### Crystals of two elements: longitudinal speed of sound, maximum zone-centre phonon frequency without LO shift and elastic constant C12

The following table gives longitudinal speed of sound, maximum zone-centre phonon frequency without LO shift and elastic constant C12 for each of 10 crystals of two elements, as calculated at the PBE level in VASP.

| crystal | structure | longitudinal speed of sound (km/s) | max. phonon at Γ, no LO shift (cm⁻¹) | C12 (GPa) |
|---|---|---|---|---|
| InBi | zinc blende | 2.7 | 133.0 | 24.6 |
| AgCl | rock salt | 3.1 | 92.7 | 37.0 |
| Ag3Sn | Cu3Au type | 3.4 | 135.3 | 69.2 |
| In2Pt | antifluorite | 3.5 | 128.7 | 73.1 |
| CdPt3 | Cu3Au type | 3.9 | 181.3 | 167.7 |
| Li2Te | antifluorite | 3.9 | 294.5 | 15.8 |
| Lu2O3 | P-3m1 | 4.5 | 522.3 | 150.8 |
| TaN | rock salt | 5.6 | 382.2 | 146.2 |
| ScN | zinc blende | 7.8 | 483.2 | 125.0 |
| MoO3 | ReO3 type | 9.1 | 517.0 | 46.5 |

The highest longitudinal speed of sound in the table belongs to MoO3, at 9.1 km/s, and the lowest to InBi, at 2.7 km/s. The maximum zone-centre phonon frequency without LO shift and the longitudinal speed of sound tend to rise together: a higher maximum zone-centre phonon frequency without LO shift usually comes with a higher longitudinal speed of sound. An exception is found in Lu2O3 and ScN. The maximum zone-centre phonon frequency without LO shift is 522.3 cm⁻¹ for Lu2O3 and 483.2 cm⁻¹ for ScN, so Lu2O3 has the higher maximum zone-centre phonon frequency without LO shift, while its longitudinal speed of sound, 4.5 km/s, is lower than that of ScN, 7.8 km/s.